What you see in the table are the band gaps of 12 crystals of two elements, calculated with HSE06 using VASP 6.6.1. The column with the mean atomic mass needs no calculation at all. You can read it off the formula.

| crystal | structure | band gap (eV) | mean atomic mass (u) |
|---|---|---|---|
| BeO | zinc blende | 8.68 | 12.5 |
| SiO2 | C222_1 | 7.40 | 20.0 |
| SiO2 | P6_322 | 7.32 | 20.0 |
| KO | P4_2/mnm | 3.19 | 27.5 |
| K2O | antifluorite | 3.11 | 31.4 |
| GeC | P6_3mc | 3.03 | 42.3 |
| GeSe2 | I-42d | 2.68 | 76.9 |
| Na2Se | Pn-3m | 2.28 | 41.7 |
| SnS | Cmcm | 0.71 | 75.4 |
| Nb3Pt | Pm-3n | 0.00 | 118.4 |
| YAs | rock salt | 0.00 | 81.9 |
| ScP | rock salt | 0.00 | 38.0 |

Averaged over the 5 crystals that contain oxygen, the band gap is 5.94 eV. Over the remaining crystals it is 1.24 eV. As a rough pattern, crystals with a larger band gap tend to have a lower mean atomic mass, though not every pair follows it. Not every pair fits. For GeSe2 the band gap is 2.68 eV and for ScP it is 0.00 eV, so GeSe2 is ahead there. Its mean atomic mass, however, is higher: 76.9 u for GeSe2, 38.0 u for ScP.